### Comparison of Fermi velocity, maximum atomic spin moment and degree of spin polarisation near the Fermi level across crystals of space group Pmm2

For 9 crystals of space group Pmm2, the Fermi velocity, maximum atomic spin moment and degree of spin polarisation near the Fermi level were calculated with PW91, using VASP, and the results are collected in the following table. All structures used here had been relaxed beforehand, with PBE. Whether all of these crystals can actually be made is not shown by calculations of this kind, and some exist only on paper.

| crystal | mean Fermi velocity (×10⁵ m/s) | max. spin moment of an atom (μB) | degree of spin polarisation (%) |
|---|---|---|---|
| CuAuPtRu | 2.34 | 0.4 | 7.3 |
| NiCuAuPt | 2.60 | 0.5 | 53.5 |
| CoCuAuPt | 2.74 | 1.9 | 70.0 |
| MgZnFeNi | 3.50 | 2.5 | 39.5 |
| ZnCdFeNi | 3.29 | 2.6 | 49.4 |
| ZnFeNiAg | 2.92 | 2.7 | 52.7 |
| ZnFeNiAu | 2.60 | 2.7 | 59.8 |
| FeCuAuPt | 3.52 | 3.0 | 65.3 |
| MnCuAuPt | 7.14 | 3.8 | 0.8 |

Of the crystals listed, CoCuAuPt has the highest degree of spin polarisation near the Fermi level (70.0 %), while MnCuAuPt has the lowest degree of spin polarisation near the Fermi level (0.8 %). If the crystals are sorted by degree of spin polarisation near the Fermi level, the values of Fermi velocity show no recognisable trend.